For 9 crystals with the Heusler structure that contain tungsten, the density and lattice parameter a were calculated with PBEsol using VASP. The results are given in the table.

```json
[
  {"crystal": "TaV2W", "density (g/cm³)": 13.2, "a (Å)": 6.1761},
  {"crystal": "GaPt2W", "density (g/cm³)": 17.4, "a (Å)": 6.2598},
  {"crystal": "PtRu2W", "density (g/cm³)": 16.6, "a (Å)": 6.1473},
  {"crystal": "V2RuW", "density (g/cm³)": 11.8, "a (Å)": 6.0187},
  {"crystal": "MnW2Si", "density (g/cm³)": 13.7, "a (Å)": 6.0175},
  {"crystal": "AlFe2W", "density (g/cm³)": 11.0, "a (Å)": 5.7940},
  {"crystal": "V2ReW", "density (g/cm³)": 14.1, "a (Å)": 6.0520},
  {"crystal": "Ni2CuW", "density (g/cm³)": 12.7, "a (Å)": 5.7521},
  {"crystal": "TaRu2W", "density (g/cm³)": 15.6, "a (Å)": 6.2292}
]
```

With 6.2598 Å, the lattice parameter a of GaPt2W is the largest in the set. With 5.7521 Å, that of Ni2CuW is the smallest. A larger lattice parameter a is mostly accompanied by a higher density in this table. Compared with V2ReW, TaV2W has a larger lattice parameter a (6.1761 Å against 6.0520 Å) and nevertheless a lower density (13.2 g/cm³ against 14.1 g/cm³).